We calculated the band gap and surface energy of 8 films with (11-20) faces with PBE in GPAW 26.7.0. The results are collected in the table.

| crystal | crystal structure | film | band gap (eV) | surface energy (J/m²) |
|---|---|---|---|---|
| CoAgAs4(11-20) | R-3m | 4.2 Å | 0.000 | 0.3 |
| AlGaBiAs(11-20) | R3m | 6.5 Å | 0.000 | 0.4 |
| GaAg2Sn(11-20) | P-6m2 | 4.8 Å | 0.000 | 0.5 |
| CaGa2(11-20) | P6_3/mmc | 9.0 Å | 0.000 | 1.0 |
| ZrAl(11-20) | WC type | 7.7 Å | 0.000 | 1.3 |
| CoIrSi4(11-20) | R-3m | 5.8 Å | 0.000 | 1.4 |
| ScInN2(11-20) | R-3m | 9.9 Å | 0.400 | 1.9 |
| TiSiC2(11-20) | P3m1 | 8.0 Å | 0.699 | 1.9 |

The 3 crystals that contain gallium have a mean surface energy of 0.6 J/m². For the others, the mean is 1.4 J/m². The band gap and the surface energy tend to rise together: a larger band gap usually comes with a higher surface energy.